Computed distance to the site's neighbours, density of states near the Fermi level and change in volume per atom of point defects in crystals that contain molybdenum

The data set covers 7 point defects in crystals that contain molybdenum. For each crystal it gives distance to the site's neighbours, density of states near the Fermi level and change in volume per atom, calculated with PBE using VASP.

```
crystal      crystal structure                                         defect  mean distance to neighbours (Å)  DOS within 0.4 eV of the Fermi level (states/eV per atom)  change in volume (%)
NbMoSi2Ge2                  Pm                                         25% In                             2.91                                                        0.5                   4.1
W2MoSi6                   Immm                                       5.56% Ge                             2.66                                                        0.1                   0.7
Ta2W2Mo                   I4mm  10% Nb, +3% biaxial strain in the (001) plane                             3.02                                                        0.6                   0.0
MoSiC2                    P3m1                      B-doped, cell of 32 atoms                             1.76                                                        0.4                  -2.0
Ta3Mo3Si2C4              P-3m1                                        16.7% V                             2.09                                                        0.6                  -0.8
W3MoSi8                   Pmmm                     In-doped, cell of 24 atoms                             2.73                                                        0.2                   2.9
Zr4MoC5                   R-3m                     Ta-doped, cell of 30 atoms                             2.26                                                        0.3                  -0.8
```

Knowing the density of states near the Fermi level of a crystal here says little about its change in volume per atom.